**Table of band gap, electron affinity and ionisation energy for films with (10-10) faces**

Below are 15 films with (10-10) faces with their band gap, electron affinity and ionisation energy, each calculated with HSE06 using VASP. A separate method, PBEsol, supplies the relaxed crystal structures used here.

```
crystal                crystal structure                     film  band gap (eV)  electron affinity (eV)  ionisation energy (eV)
Na3Bi(10-10)                    P6_3/mmc                    4.7 Å          0.600                     2.4                   3.013
Sn3Se2S(10-10)                     P-3m1                   10.8 Å          0.530                     4.1                   4.644
InSb(10-10)                     wurtzite                   12.0 Å          1.198                     3.7                   4.884
SnC(10-10)                      wurtzite         15.4 Å, H-capped          2.463                     2.5                   4.925
Sn3Te2Se(10-10)                    P-3m1                    7.6 Å          0.811                     4.3                   5.111
Ge(10-10)                       P6_3/mmc          3.5 Å, H-capped          2.170                     3.1                   5.247
ZnTe(10-10)                            –  11 Å, Te at the surface          2.578                     3.1                   5.630
ZnHgSe2(10-10)                    P6_3mc                   10.8 Å          1.300                     4.5                   5.782
Al3GaIn2N6(10-10)                      –   9 Å, In at the surface          2.193                     3.6                   5.796
ZnBe3Cd2Te3Se3(10-10)               P31m                   18.3 Å          2.532                     3.3                   5.854
Al4As3P(10-10)                         –   14 Å, P at the surface          2.273                     3.7                   5.945
Zn2TeSe(10-10)                         –   7 Å, Se at the surface          2.868                     3.4                   6.256
AlN(10-10)                      wurtzite                   10.8 Å          3.856                     2.6                   6.497
ZnO(10-10)                      wurtzite                   11.2 Å          2.488                     4.4                   6.923
LiBr(10-10)                     wurtzite                   14.3 Å          6.125                     1.8                   7.947
```

Crystals with a higher ionisation energy tend to have a larger band gap as well, though not in every case. Against the trend, the band gap of ZnHgSe2(10-10) is smaller than that of SnC(10-10), 1.300 eV against 2.463 eV, although its ionisation energy is higher, 5.782 eV against 4.925 eV. The band gap ranges from 0.530 eV for Sn3Se2S(10-10) to 6.125 eV for LiBr(10-10). A mean band gap of 1.268 eV holds for the 3 crystals that contain tin, against 2.515 eV for the rest.